This table gives calculated values, not measured ones: the maximum zone-centre phonon frequency without LO shift and mean nearest-neighbour distance of 9 crystals that contain tungsten, obtained with SevenNet-l3i5 in SevenNet 0.13.0. The mean atomic mass in the table follows from the formula and is not a calculated result.

```
crystal     structure  max. phonon at Γ, no LO shift (cm⁻¹)  mean atomic mass (u)  mean nearest-neighbour distance (Å)
WAsO5            Pnma                                1010.7                    48                                1.758
W3MoO12            P4                                1006.0                    52                                1.866
TiW2B6           R-3m                                 833.9                    53                                1.942
Ir3WO8           Immm                                 693.8                    74                                1.999
Ba3W2O8          R-3m                                 840.1                    70                                2.078
HfNbW2N4         P3m1                                 706.7                    87                                2.142
HfW2GeO8       P4/mmm                                 651.4                    62                                2.166
Hf3Ti2W3C4       P3m1                                 589.5                   103                                2.314
Al5CuWMo       P4/mmm                                 343.3                    60                                2.685
```

Where the maximum zone-centre phonon frequency without LO shift is higher, the mean nearest-neighbour distance is mostly smaller. Ba3W2O8 departs from this tendency: its maximum zone-centre phonon frequency without LO shift is higher than that of TiW2B6 (840.1 cm⁻¹ against 833.9 cm⁻¹), yet its mean nearest-neighbour distance is larger (2.078 Å against 1.942 Å). Of all entries, WAsO5 reaches the highest maximum zone-centre phonon frequency without LO shift (1010.7 cm⁻¹), while Al5CuWMo shows the lowest (343.3 cm⁻¹).